The table lists the mean nearest-neighbour distance and surface energy of 11 films with (111) faces, calculated with PBEsol in the unnamed plane-wave code.

| crystal | crystal structure | film | mean nearest-neighbour distance (Å) | surface energy (J/m²) |
|---|---|---|---|---|
| Mo(111) | bcc | 9.9 Å | 2.564 | 3.36 |
| Ru(111) | fcc | 15.2 Å | 2.618 | 2.81 |
| HfRh3(111) | Cu3Au type | 4.5 Å | 2.637 | 2.42 |
| TiPt3(111) | Cu3Au type | 11.3 Å | 2.663 | 2.02 |
| Cu3Au(111) | Cu3Au type | 12.9 Å | 2.590 | 1.42 |
| CeAl3(111) | Cu3Au type | 14.9 Å | 2.935 | 1.31 |
| Th3Na(111) | Cu3Au type | 11.4 Å | 3.369 | 0.93 |
| YSn3(111) | Cu3Au type | 13.4 Å | 3.138 | 0.55 |
| NaPb3(111) | Cu3Au type | 11.2 Å | 3.292 | 0.40 |
| Sn(111) | fcc | 5.6 Å | 3.194 | 0.32 |
| Cs2SnI6(111) | Fm-3m | 13.3 Å | 3.111 | 0.06 |

The surface energy and the mean nearest-neighbour distance largely run in opposite directions: the larger the mean nearest-neighbour distance, the lower the surface energy in most cases. One deviation is found for Th3Na(111) and Cs2SnI6(111). The mean nearest-neighbour distance is 3.369 Å for Th3Na(111) and 3.111 Å for Cs2SnI6(111), while the surface energy is 0.93 J/m² and 0.06 J/m², so the surface energy of Th3Na(111) is higher despite its larger mean nearest-neighbour distance. The 3 crystals that contain tin have a mean surface energy of 0.31 J/m², the remaining ones a mean of 1.83 J/m². A similar mean nearest-neighbour distance does not imply a similar surface energy, as seen for Ru(111) (2.618 Å, 2.81 J/m²) and Cu3Au(111) (2.590 Å, 1.42 J/m²). The surface energy ranges from 0.06 J/m² for Cs2SnI6(111) to 3.36 J/m² for Mo(111).